The table below lists the formation energy, elastic constant C33, Debye temperature and mean nearest-neighbour distance of 11 crystals that contain tantalum, calculated with SevenNet-l3i5 in SevenNet.

```
crystal,structure,formation energy (eV/atom),C33 (GPa),elastic Debye temperature (K),mean nearest-neighbour distance (Å)
TiTaMo6,P4/mmm,-0.1400,299,265,2.7517
NaTaAs2,R-3m,-0.4515,52,185,2.7460
MgTaInC,P-6m2,-0.1841,136,263,2.4280
HfTaSiC,R3m,-0.7010,270,359,2.3508
Hf2Ta3NbN6,P-6m2,-1.3394,509,480,2.2227
TiTa3NbC5,R3m,-0.6839,452,567,2.2206
Ta2WCN2,P3m1,-0.5874,675,491,2.1930
Sr2CaTa3O9,P4/mmm,-2.8296,374,390,2.1886
TiTa2Mo2C5,I4/mmm,-0.4260,525,524,2.1627
Ta3W3C2N,P3,-0.3381,331,313,2.1274
TaCrN2,P-3m1,-0.5708,457,537,2.0903
```

NaTaAs2 shows the lowest elastic constant C33 (52 GPa), and Ta2WCN2 the highest (675 GPa). Crystals with a higher Debye temperature tend to have a higher elastic constant C33 as well, although the trend is not strict.

Compare TiTa3NbC5 with Ta2WCN2. The Debye temperature is 567 K for TiTa3NbC5 and 491 K for Ta2WCN2, so it is higher for TiTa3NbC5, yet the elastic constant C33 of TiTa3NbC5, 452 GPa, is lower than the 675 GPa of Ta2WCN2. Averaged over the 4 crystals that contain nitrogen, the elastic constant C33 is 493 GPa. For the rest of the table the mean is 301 GPa. It should be kept in mind that such calculations do not show whether every one of these crystals can be made. Some are known only as hypothetical structures.